# Data set of mean nearest-neighbour distance and layer spacing for sheets that contain bismuth

Each row of the table is one of 8 sheets that contain bismuth, and the columns give the mean nearest-neighbour distance and layer spacing. All values come from calculations with SevenNet-0+D3(BJ), run in SevenNet.

| crystal | form | mean nearest-neighbour distance (Å) | layer spacing (Å) |
|---|---|---|---|
| Bi2Te3 | parallel, Te over a deeper Te | 3.09 | 10.181 |
| Bi2Te2Se | 3 layers | 3.05 | 9.990 |
| Bi2Sb2Te5Se | 2 layers | 3.02 | 10.081 |
| BiTeCl | 3 layers | 2.99 | 6.343 |
| Bi3SbTe4Se2 | 2 layers | 2.98 | 9.984 |
| Bi3SbTe4S2 | 2 layers | 2.91 | 9.826 |
| LaBiI2O2 | 2 layers | 2.72 | 9.156 |
| Bi2S3 | 2 layers | 2.68 | 5.682 |

- The mean nearest-neighbour distance ranges from 2.68 Å for Bi2S3 to 3.09 Å for Bi2Te3.
- There is a tendency, with some exceptions, for the layer spacing to be larger in crystals where the mean nearest-neighbour distance is larger.
- Compare BiTeCl with Bi3SbTe4S2. Although BiTeCl has the larger mean nearest-neighbour distance (2.99 Å, against 2.91 Å for Bi3SbTe4S2), its layer spacing of 6.343 Å is smaller than the 9.826 Å of Bi3SbTe4S2.